For 8 crystals that contain cobalt, we calculated the net spin moments per atom with HSE03, using VASP. The results are collected in the following table. The crystal structures had been relaxed with PBEsol before these calculations. The column with the mean atomic mass needs no calculation, since the formula alone determines it.

```
crystal,structure,mean atomic mass (u),net moment per atom (μB)
CoSe2,Pa-3,72.3,0.33
CoGe,CsCl type,65.8,0.48
FeCoSi2,P2_1,42.7,0.25
CoF2,rutile,32.3,1.00
KCoF3,cubic perovskite,31.0,0.60
MgCr4CoO8,F-43m,29.9,1.07
MgCoO2,Pmn2_1,28.8,0.75
MgAl4CoO8,F-43m,22.8,0.21
```

The largest net spin moment per atom in the table belongs to MgCr4CoO8, with 1.07 μB, and the smallest to MgAl4CoO8, with 0.21 μB. If you sort the crystals by mean atomic mass, the net spin moment per atom does not rise or fall in any clear pattern.